This table holds elastic constant C12, Poisson's ratio and entropy at 298 K of 6 crystals that contain caesium. None of it is measured. I calculated everything with PET-OMAD-S in UPET.

```
crystal,C12 (GPa),Poisson's ratio,entropy at 298 K (J/(K·mol of atoms))
CsI (CsCl type),5.6,0.226,62
CsYTe2 (R-3m),13.0,0.253,48
CsBr (rock salt),3.8,0.302,59
CsCl (rock salt),5.3,0.304,53
CsF (rock salt),14.8,0.313,47
CsCdF3 (cubic perovskite),37.5,0.316,37
```

CsCdF3 has the highest Poisson's ratio in the table, 0.316. CsI has the lowest, 0.226. Crystals with a higher Poisson's ratio mostly have a lower entropy at 298 K. Compare CsBr and CsYTe2. The Poisson's ratio of CsBr is higher (0.302 against 0.253), but its entropy at 298 K, 59 J/(K·mol of atoms), is higher than that of CsYTe2, 48 J/(K·mol of atoms). Along the group series CsF 0.313, CsCl 0.304, CsBr 0.302, the Poisson's ratio falls without a break.